# Calculated values for films with (110) faces: surface energy and mean nearest-neighbour distance

Collected below are the surface energy and mean nearest-neighbour distance of 18 films with (110) faces, obtained from PET-OMat-S calculations carried out with UPET 0.3.1.

```
crystal,crystal structure,film,surface energy (J/m²),mean nearest-neighbour distance (Å)
AgPb(110),CsCl type,10.3 Å,0.301,3.0641
CdAuSb(110),half-Heusler,7.1 Å,0.299,2.8119
NaCl(110),rock salt,9.9 Å,0.319,2.7682
HfRu(110),CsCl type,11.4 Å,2.180,2.7485
GaSb(110),zinc blende,13.0 Å,0.439,2.6803
GeSnSe2(110),Cmc2_1,8.3 Å,0.167,2.6409
NiRuGe2(110),P4/mmm,8.5 Å,0.675,2.5261
Fe2CoPd(110),P4/mmm,5.8 Å,1.996,2.4692
Fe3Ni2(110),I4/mmm,7.1 Å,2.487,2.4666
Fe2Ni(110),I4/mmm,5.2 Å,2.480,2.4591
TiAlCoNi(110),P4mm,6.2 Å,1.662,2.4501
GaFe2Co3(110),P4/mmm,8.0 Å,1.955,2.4092
TiVFe2(110),P4/mmm,8.1 Å,2.273,2.4073
Co(110),fcc,6.1 Å,2.507,2.3895
CoSi(110),CsCl type,7.8 Å,0.804,2.3457
MnO(110),rock salt,6.3 Å,1.315,2.1137
TiN(110),rock salt,10.4 Å,2.667,2.0574
BN(110),zinc blende,10.3 Å,2.796,1.5270
```

The table shows a general tendency for the mean nearest-neighbour distance to decrease with increasing surface energy, even if individual crystals depart from it. Counter to this trend, the surface energy of Fe3Ni2(110) (2.487 J/m²) is higher than that of MnO(110) (1.315 J/m²), and yet the mean nearest-neighbour distance of Fe3Ni2(110) (2.4666 Å) is larger than that of MnO(110) (2.1137 Å). A mean surface energy of 2.238 J/m² holds for the 5 crystals that contain iron, and one of 1.241 J/m² for all other entries. Within this set, BN(110) shows the highest surface energy and GeSnSe2(110) the lowest.